### Ionisation energy and minimum direct gap in films with (11-20) faces

What follows is a table of ionisation energy and minimum direct gap for 8 films with (11-20) faces, all of it calculated with PBE in CP2K. The geometries were relaxed beforehand, using PBEsol.

```
crystal	crystal structure	film	ionisation energy (eV)	minimum direct gap (eV)
LiBiO3(11-20)	R-3c	5.4 Å	7.16	0.5
Zn3CdHgS5(11-20)	R3m	7.8 Å	5.98	1.8
Al2AsP(11-20)	P3m1	7.9 Å	5.72	1.8
SiGe2Sn(11-20)	P3m1	4.1 Å, H-capped	5.49	2.9
AlBP2(11-20)	R3m	8.8 Å	5.07	0.9
SnGeSiC(11-20)	P3m1	7.4 Å	4.51	0.3
MgGeN2(11-20)	R-3m	5.9 Å	4.49	0.8
SrCa3O4(11-20)	R-3m	3.4 Å	3.57	2.3
```

The largest minimum direct gap in the table belongs to SiGe2Sn(11-20), at 2.9 eV, and the smallest to SnGeSiC(11-20), at 0.3 eV. Knowing the ionisation energy of a crystal in this table does not help much in guessing its minimum direct gap.